### A comparison of volume per atom, elastic constant C12 and elastic constant C11 in crystals of space group P4mm

This section looks at 14 crystals of space group P4mm. For each of them, the volume per atom, elastic constant C12 and elastic constant C11 were calculated with SevenNet-l3i5, using SevenNet 0.13.0.

```
crystal        volume per atom (Å³)  C12 (GPa)  C11 (GPa)
Ti2Ga2GeSn                     18.0      59.42      92.00
Mn2AlInCd2Cu2                  16.0      68.46     103.34
TiAlCuPt                       14.7     128.24     133.07
Fe2Ag3Pd3                      15.5     101.07     150.17
VAlSi2S2                       14.6      73.20     176.75
TiAlCoPt                       13.9     207.08     196.12
Al3NiPtRh                      13.5     182.14     196.44
ScNbFeRu                       15.6     141.43     242.50
CoNiCu3Pt                      12.3     112.36     254.20
Mg2ZnCdO4                      11.1      90.40     256.29
ScTaFeRu                       15.5     124.22     263.26
TiVMnFe                        12.5     153.17     273.29
BaTaNO2                        14.5     106.68     312.19
Ti3VCN3                         9.6     204.79     439.59
```

The largest volume per atom is found for Ti2Ga2GeSn and the smallest for Ti3VCN3, with values of 18.0 Å³ and 9.6 Å³. The volume per atom and the elastic constant C11 tend to move in opposite directions, so a larger volume per atom usually comes with a lower elastic constant C11. An exception is ScTaFeRu: its volume per atom is larger than that of TiAlCoPt (15.5 Å³ against 13.9 Å³), yet its elastic constant C11 is higher (263.26 GPa against 196.12 GPa). The 3 crystals that contain vanadium have a mean volume per atom of 12.2 Å³, while the others have a mean volume per atom of 14.6 Å³. Although the volume per atom of TiAlCuPt (14.7 Å³) is almost equal to that of BaTaNO2 (14.5 Å³), the elastic constant C11 differs clearly: 133.07 GPa against 312.19 GPa.